## Table of density, formation energy, lattice parameter a and band gap for crystals of space group I-4m2 that contain nitrogen

Using SIESTA with PW91, I obtained the density, formation energy, lattice parameter a and band gap of 6 crystals of space group I-4m2 that contain nitrogen, listed in the table below.

```
crystal,density (g/cm³),formation energy (eV/atom),a (Å),band gap (eV)
Sc5Al2N7,3.3,-1.757,3.361,1.9
Sc5In2N7,4.3,-1.377,3.518,1.7
Sc5Sb2N7,4.2,-1.079,3.596,0.0
Al3P2N,2.5,-0.747,3.670,0.8
Al3As2N,3.7,-0.587,3.778,0.2
Al3Sb2N,4.3,-0.180,3.998,0.0
```

Replacing one element by the elements below it in the same group lowers the band gap at every step, as the series Al3P2N 0.8 eV, Al3As2N 0.2 eV, Al3Sb2N 0.0 eV shows. As a rule, though with some exceptions, I find a lower formation energy for crystals whose band gap is larger. For Al3As2N and Sc5Sb2N7, the trend is reversed: Al3As2N has the larger band gap of the two (0.2 eV and 0.0 eV), but the formation energy of Al3As2N (-0.587 eV/atom) is higher than that of Sc5Sb2N7 (-1.079 eV/atom). I find a mean band gap of 1.2 eV for the 3 crystals that contain scandium, and 0.3 eV for the rest.